We report calculated density, estimated Vickers hardness, bulk modulus and Debye temperature for 9 crystals that contain carbon. Calculations used PET-OMat-S in UPET.

| crystal | density (g/cm³) | estimated Vickers hardness (GPa) | bulk modulus (GPa) | elastic Debye temperature (K) |
|---|---|---|---|---|
| Si2SnC3 (P3m1) | 4.711 | 20 | 168.76 | 746 |
| Si5GeSnC5 (P3) | 4.227 | 19 | 158.49 | 774 |
| Si7Ge3C2 (Cm) | 3.513 | 10 | 96.91 | 548 |
| Si7C (Pm) | 2.477 | 10 | 98.53 | 646 |
| Si5Ge5SnC (Cm) | 4.230 | 8 | 76.49 | 421 |
| Si3Ge3Sn2C2 (Cm) | 4.895 | 8 | 85.64 | 399 |
| Ge2Sn5C3 (Imm2) | 6.153 | 6 | 75.32 | 317 |
| Si6Ge3Sn2C (Cm) | 4.105 | 6 | 71.72 | 380 |
| Si5Sn2C (P-42m) | 3.940 | 5 | 80.50 | 346 |

A higher estimated Vickers hardness is mostly accompanied by a higher bulk modulus. For Ge2Sn5C3 and Si5Sn2C the trend does not hold: Ge2Sn5C3 has the higher estimated Vickers hardness (6 GPa, 5 GPa for Si5Sn2C), and its bulk modulus of 75.32 GPa is lower than the 80.50 GPa of Si5Sn2C. Si2SnC3 has the highest bulk modulus in the table (168.76 GPa), and Si6Ge3Sn2C has the lowest bulk modulus (71.72 GPa).